Minimum direct gap, electron affinity and ionisation energy across sheets that contain chlorine

We calculated the minimum direct gap, electron affinity and ionisation energy of 12 sheets that contain chlorine. The method was rev-vdW-DF2, and the runs were done in VASP.

| crystal | form | minimum direct gap (eV) | electron affinity (eV) | ionisation energy (eV) |
|---|---|---|---|---|
| ZnCl2 | single layer | 4.44 | 3.5 | 8.0 |
| AgBiCl2O | single layer | 1.03 | 4.0 | 5.0 |
| BeCl2 | 3 layers | 6.23 | 1.9 | 7.8 |
| CdCl2 | single layer | 3.84 | 4.3 | 8.1 |
| Mg3ICl5 | 2 layers | 4.69 | 2.6 | 7.3 |
| Ge2NCl | single layer | 1.21 | 4.7 | 5.7 |
| AlCl3 | single layer | 5.53 | 2.5 | 8.1 |
| CaCl2 | 2 layers | 5.79 | 2.7 | 8.2 |
| PbCl2 | single layer | 3.61 | 4.5 | 7.5 |
| In2SbCl | single layer | 1.12 | 3.9 | 4.8 |
| CoIrCl6 | single layer | 1.05 | 5.4 | 6.5 |
| AlClO | single layer | 6.06 | 2.2 | 8.0 |

The electron affinity and the minimum direct gap tend to go opposite ways. A larger electron affinity usually comes with a smaller minimum direct gap. There can be exceptions. Not every pair follows this. For Ge2NCl, the electron affinity is 4.7 eV, above the 4.0 eV of AgBiCl2O. But the minimum direct gap of Ge2NCl is 1.21 eV, which is larger than the 1.03 eV of AgBiCl2O. BeCl2 has the largest minimum direct gap here, 6.23 eV. AgBiCl2O has the smallest, 1.03 eV.